Overview of bulk modulus and elastic constant C33 for crystals of space group R-3m

Here we collect 7 crystals of space group R-3m and their bulk modulus and elastic constant C33. Every value was calculated with PET-OMat-S, using UPET 0.3.1.

```
crystal     bulk modulus (GPa)  C33 (GPa)
AuIrTe2                     79      214.4
PrY                         34       62.5
Zr2Hf3N5                   246      382.5
Li2ZnAg4Pb                  58       94.5
Cu2PI                       61       66.3
GePb4Te5                    38       54.7
Ni4CuAgSn2                 140      230.7
```

There is a rough trend that the elastic constant C33 is higher where the bulk modulus is higher. Cu2PI and Li2ZnAg4Pb go the other way. Although the bulk modulus of Cu2PI (61 GPa) is higher than that of Li2ZnAg4Pb (58 GPa), the elastic constant C33 of Cu2PI (66.3 GPa) is lower than that of Li2ZnAg4Pb (94.5 GPa). The elastic constant C33 ranges from 54.7 GPa for GePb4Te5 up to 382.5 GPa for Zr2Hf3N5.